### Minimum direct gaps of crystals that contain cadmium

Calculation setup: PBE, code Quantum ESPRESSO. The table gives minimum direct gaps for 12 crystals that contain cadmium. Geometries come from an earlier relaxation with PBEsol. Note on the mass column: it is determined by the formula and involves no calculation.

\begin{tabular}{lrrr}
\hline
crystal & structure & minimum direct gap (eV) & mean atomic mass (u) \\
\hline
BeCd3O4 & P3m1 & 0.3 & 51 \\
Cd4TeSeS2 & P-4m2 & 0.5 & 90 \\
ZnCd3Te2Se2 & Pm & 0.5 & 102 \\
Cd5Se4S & R3m & 0.6 & 91 \\
CdSeO3 & Pnma & 3.5 & 48 \\
CdS2 & Pa-3 & 1.4 & 59 \\
CdPb3Te4 & R-3m & 0.7 & 156 \\
AlInCd3O6 & R3m & 0.2 & 52 \\
CdTe & P6\_3mc & 0.8 & 120 \\
Zn3CdSe4 & Pm & 1.0 & 78 \\
ZnCd3Se2S2 & Pm & 0.9 & 78 \\
Cd4HgS5 & P3m1 & 0.6 & 81 \\
\hline
\end{tabular}

In this set, mean atomic mass does not follow minimum direct gap in any clear way.